Here are substitution energy, distance to the site's neighbours and change in volume per atom for 11 cobalt-doped crystals. The calculations used r2SCAN and were carried out in VASP.

```
crystal,crystal structure,defect,substitution energy (eV),mean distance to neighbours (Å),change in volume (%)
Cr3Si,Pm-3n,"Co-doped, cell of 32 atoms",0.703,2.600,-0.18
Al3NiPt,P3m1,"Co-doped, cell of 30 atoms",1.710,2.544,-1.49
CrF3,R-3c,"Co-doped, cell of 32 atoms",3.938,1.935,0.18
Si7Ge,P-4m2,"Co-doped, cell of 32 atoms",1.763,2.249,-1.01
Si3Sn2C,P3m1,"Co-doped, cell of 24 atoms",1.080,2.368,-2.67
NiPtSi2,P4mm,"Co-doped, cell of 32 atoms",0.097,2.349,-1.92
PtSb2,Pa-3,"Co-doped, cell of 24 atoms",1.592,2.578,-1.51
Fe2B,I4/mcm,"Co-doped, cell of 24 atoms",0.010,2.496,-0.48
NbAlRu2,Heusler,"Co-doped, cell of 32 atoms",1.266,2.639,-0.69
Ba6Ni5O15,R32,"Co-doped, cell of 26 atoms",-0.448,1.909,-0.14
Y2NiPdBi2,R3m,"Co-doped, cell of 24 atoms",1.057,2.794,-0.11
```

The changes in volume per atom and the substitution energies in this table are not clearly related. The change in volume per atom ranges from -2.67 % for Co-doped Si3Sn2C to 0.18 % for Co-doped CrF3. The 3 crystals that contain platinum have a mean change in volume per atom of -1.64 %. The others have a mean of -0.64 %. Only neutral defects are included. The reservoir for exchanged atoms is the pure elements.